Below you will find 8 crystals that contain tin, each with its mean nearest-neighbour distance and density. These numbers were calculated, not measured: the method is MACE-MPA-0, and the program is MACE.

| crystal | mean nearest-neighbour distance (Å) | density (g/cm³) |
|---|---|---|
| TiSnN2 (R-3m) | 2.25 | 6.25 |
| Zn3Sn2Se4S (Cm) | 2.54 | 5.50 |
| PdSn (Pnma) | 2.70 | 9.38 |
| Y2AlSi2Sn (C2/m) | 2.78 | 4.97 |
| GdCuSn (P6_3mc) | 2.80 | 8.41 |
| Sn3P2 (Pn-3m) | 2.84 | 4.91 |
| Sn4TeSeS2 (I-4m2) | 2.93 | 5.57 |
| Sn8Sb4Br3Cl (R-3m) | 3.12 | 5.60 |

In this table, the mean nearest-neighbour distance and the density are not related in any clear way. The mean nearest-neighbour distance runs from 2.25 Å for TiSnN2 up to 3.12 Å for Sn8Sb4Br3Cl.